UPET 0.3.1 calculations at the PET-MAD-S 1.6 level gave the density, volume per atom and isotopically pure lattice thermal conductivity at 300 K of 13 crystals of space group P3m1 shown in the table. The mean atomic mass is not a result of the calculations. It follows directly from the chemical formula.

| crystal | mean atomic mass (u) | density (g/cm³) | volume per atom (Å³) | lattice thermal conductivity at 300 K, single isotopes (W/(m K)) |
|---|---|---|---|---|
| GaAl3N4 | 26 | 4.0 | 10.7 | 145 |
| ScAl3N4 | 23 | 3.3 | 11.4 | 89 |
| AlBPN | 21 | 3.0 | 11.5 | 199 |
| MgGeN2 | 31 | 4.3 | 12.0 | 62 |
| AlGa2InP4 | 51 | 3.9 | 21.6 | 40 |
| MgBeSe2 | 48 | 3.7 | 21.6 | 18 |
| ZnCd2S3 | 64 | 4.6 | 23.3 | 8 |
| ScAlP2 | 33 | 2.4 | 23.4 | 13 |
| ScAlAs2 | 55 | 3.6 | 25.7 | 6 |
| CdHgS2 | 94 | 6.1 | 25.8 | 2 |
| AlIn5As2P4 | 73 | 4.7 | 25.9 | 14 |
| AlIn2SbP2 | 73 | 4.6 | 26.6 | 29 |
| GaIn5As6 | 91 | 5.5 | 27.5 | 16 |

Crystals with a higher isotopically pure lattice thermal conductivity at 300 K mostly have a lower mean atomic mass. The trend is broken by AlIn2SbP2 and ScAlP2. With 29 W/(m K), AlIn2SbP2 has a higher isotopically pure lattice thermal conductivity at 300 K than ScAlP2 with 13 W/(m K), but the mean atomic mass of AlIn2SbP2 (73 u) is higher than that of ScAlP2 (33 u). The mean isotopically pure lattice thermal conductivity at 300 K is 124 W/(m K) for the 4 crystals that contain nitrogen and 16 W/(m K) for all other crystals in the table.